### Computed ionisation energy, minimum direct gap and electron affinity for films with (110) faces

We calculated the ionisation energy, minimum direct gap and electron affinity of 9 films with (110) faces with PBEsol, using CP2K, and collected the results in this table.

| crystal | crystal structure | film | ionisation energy (eV) | minimum direct gap (eV) | electron affinity (eV) |
|---|---|---|---|---|---|
| SiGeO4(110) | I4_1md | 4.3 Å | 8.8 | 3.159 | 5.67 |
| GeS2(110) | I-42d | 9.8 Å | 6.3 | 1.920 | 4.40 |
| SrC2(110) | I4/mmm | 14.6 Å | 4.6 | 1.752 | 3.19 |
| GaN(110) | zinc blende | 9.5 Å | 5.8 | 1.602 | 4.29 |
| ZnO(110) | P4_2/mnm | 9.8 Å | 6.1 | 1.079 | 4.98 |
| SiGe(110) | zinc blende | 13.8 Å, H-capped | 4.5 | 0.941 | 3.54 |
| TiSiO4(110) | Imm2 | 4.9 Å | 6.1 | 0.614 | 5.54 |
| AlGa2Sb3(110) | C222_1 | 11.6 Å | 4.6 | 0.530 | 4.05 |
| CdO(110) | zinc blende | 10.8 Å | 5.8 | 0.417 | 5.39 |

Crystals with a higher ionisation energy tend to have a larger electron affinity as well. Compare GeS2(110) with CdO(110). Although the ionisation energy of GeS2(110) is higher (6.3 eV against 5.8 eV), its electron affinity is smaller, at 4.40 eV against 5.39 eV. At 5.67 eV, the electron affinity of SiGeO4(110) is the largest electron affinity here. The smallest electron affinity is that of SrC2(110), at 3.19 eV.